## Crystals of space group R3m compared by product of resistivity and mean free path, density and electron–phonon coupling constant

The table below lists the product of resistivity and mean free path, density and electron–phonon coupling constant of 11 crystals of space group R3m, all calculated with PBEsol in the unnamed code.

| crystal | resistivity × mean free path (×10⁻¹⁶ Ω m²) | density (g/cm³) | electron–phonon coupling λ |
|---|---|---|---|
| Ta2GaC | 12.657 | 13.2 | 0.38 |
| ZrTaCN | 9.206 | 10.8 | 0.60 |
| TiTaCN | 8.207 | 10.4 | 0.55 |
| ZrHfC | 14.522 | 9.5 | 0.31 |
| HfTiC | 13.251 | 9.2 | 0.35 |
| HfTiN2 | 12.784 | 8.1 | 0.46 |
| ZrNbMoC2 | 17.652 | 7.8 | 0.35 |
| TiNbCN | 8.367 | 6.8 | 0.61 |
| ZrTiCN | 9.705 | 6.3 | 0.47 |
| Zr2CN | 15.950 | 5.6 | 0.34 |
| Ti2AlN | 14.327 | 4.4 | 0.26 |

Going up in electron–phonon coupling constant, the product of resistivity and mean free path mostly goes down: a larger electron–phonon coupling constant tends to come with a smaller product of resistivity and mean free path. ZrNbMoC2 and Ti2AlN go against it. The electron–phonon coupling constant of ZrNbMoC2 is larger than that of Ti2AlN (0.35 and 0.26), but the product of resistivity and mean free path of ZrNbMoC2 is larger: 17.652 ×10⁻¹⁶ Ω m² compared with 14.327 ×10⁻¹⁶ Ω m².

TiNbCN has the largest electron–phonon coupling constant in the table (0.61), and Ti2AlN has the smallest electron–phonon coupling constant (0.26). Split the table by whether the crystals contain nitrogen: the 7 that do average 0.47 in electron–phonon coupling constant, the others 0.35.